Elastic constant C33, elastic constant C13, formation energy and elastic constant C11 for crystals that contain oxygen

The following table contains calculated elastic constant C33, elastic constant C13, formation energy and elastic constant C11 for 6 crystals that contain oxygen. All calculations used LDA and were run in CP2K 2026.2.

| crystal | structure | C33 (GPa) | C13 (GPa) | formation energy (eV/atom) | C11 (GPa) |
|---|---|---|---|---|---|
| BiClO | P4/nmm | 79 | 47.7 | -1.3841 | 146 |
| Cd2BiSbO6 | R3 | 131 | 82.7 | -1.2979 | 228 |
| ScNO4 | I4_1/amd | 529 | 119.5 | -1.7912 | 245 |
| Al3GaO6 | R3 | 450 | 122.6 | -3.0711 | 464 |
| Ga2InBiO6 | P-3m1 | 269 | 149.4 | -1.7594 | 241 |
| ScGa2InO6 | P-3m1 | 297 | 150.4 | -2.5045 | 310 |

Cd2BiSbO6 shows the highest formation energy of all entries, -1.2979 eV/atom. At the other end of the range lies Al3GaO6, with -3.0711 eV/atom. As a rule, though not in every case, the elastic constant C11 is lower for crystals whose formation energy is higher. Cd2BiSbO6 and BiClO depart from this trend: Cd2BiSbO6 has the higher formation energy (-1.2979 eV/atom against -1.3841 eV/atom), yet its elastic constant C11 is higher (228 GPa against 146 GPa).